### Net spin moment per atom outside the frozen 4f shells and formation energy of crystals that contain aluminium

For 8 crystals that contain aluminium I computed the net spin moment per atom outside the frozen 4f shells and formation energy using PBE as implemented in VASP 6.6.1. The values are collected below. The mean atomic mass is determined by the formula and is not a computed result.

```
crystal	net moment per atom, without frozen 4f (μB)	formation energy (eV/atom)	mean atomic mass (u)
Nd3Al2Ni2Ge (Cmcm)	0.000	-0.585	85
Tm2Al2CoGe4 (Cmce)	0.000	-0.455	82
Dy4MnAl12 (Im-3m)	0.119	-0.419	61
NdAl9Co2 (P6/mmm)	0.000	-0.391	42
Tb6Y4Al3Co (P6_3/mmc)	0.000	-0.248	104
ErAl3Co8 (P3m1)	0.772	-0.209	60
Tb2Al3Co14 (R-3m)	0.854	-0.197	64
Sm2Mn2Al2Fe13 (C2/m)	1.284	-0.035	63
```

- I see the net spin moment per atom outside the frozen 4f shells and the formation energy rising together in most cases: a crystal with a larger net spin moment per atom outside the frozen 4f shells usually has a higher formation energy.
- Compare Dy4MnAl12 with Tb6Y4Al3Co: the first has the larger net spin moment per atom outside the frozen 4f shells (0.119 μB against 0.000 μB) and still the lower formation energy (-0.419 eV/atom against -0.248 eV/atom).
- The highest formation energy here belongs to Sm2Mn2Al2Fe13, at -0.035 eV/atom. At the other end is Nd3Al2Ni2Ge, with -0.585 eV/atom.